Table of minimum direct gaps for crystals of space group P-6m2

We have now calculated the minimum direct gaps for 9 crystals of space group P-6m2, using PBEsol in SIESTA 5.4.2, and the results are collected in the table. The crystal structures were relaxed beforehand with r2SCAN. We did not calculate the mean atomic mass. It is simply worked out from the formula.

```
crystal    mean atomic mass (u)  minimum direct gap (eV)
Al2CO                        20                      1.8
ScAlGa2O6                    31                      2.6
AlGaIn2O6                    42                      2.1
InAlN2                       42                      1.4
ScGaIn2O6                    44                      2.0
YGaIn2O6                     48                      1.6
LuGaIn2O6                    57                      1.4
La2TiS2N2                    60                      0.3
La2ZrS2N2                    66                      0.3
```

Where the minimum direct gap is larger, the mean atomic mass is usually lower. Compare AlGaIn2O6 with Al2CO. The minimum direct gap is larger for AlGaIn2O6 (2.1 eV against 1.8 eV), but the mean atomic mass of AlGaIn2O6 is higher (42 u against 20 u). If we take only the 6 crystals that contain oxygen, their mean minimum direct gap is 1.9 eV, while the rest of the table averages 0.7 eV.

Calculations of this kind don't show whether all of these crystals can be made, and some of them exist only on paper.